**Results for density and mean nearest-neighbour distance of crystals of four elements**

For 8 crystals of four elements, the density and mean nearest-neighbour distance were calculated with PET-MAD-S 1.6 using UPET 0.3.1, and the values are given below. The values of mean atomic mass were obtained from the formula, not from the calculations.

| crystal | density (g/cm³) | mean atomic mass (u) | mean nearest-neighbour distance (Å) |
|---|---|---|---|
| ScAl2GaN4 (Cm) | 4.0 | 28 | 1.92 |
| ZrWN2O2 (Pc) | 8.3 | 56 | 1.95 |
| Co3Pd2PtO6 (C2/m) | 9.2 | 57 | 1.92 |
| GaCuSeS (Cc) | 5.0 | 61 | 2.32 |
| KNi2Sb2P2 (Immm) | 4.9 | 66 | 2.45 |
| Ba2IBrF2 (P2_1/m) | 5.2 | 87 | 2.92 |
| Cd3HgSeS3 (P3m1) | 5.6 | 89 | 2.56 |
| Mg2Zn3PbTe6 (P3m1) | 5.1 | 101 | 2.73 |

Crystals with a larger mean nearest-neighbour distance tend to have a higher mean atomic mass as well. An exception is found in ZrWN2O2 and Co3Pd2PtO6: the mean nearest-neighbour distance of ZrWN2O2 is larger (1.95 Å against 1.92 Å), yet its mean atomic mass is lower (56 u against 57 u).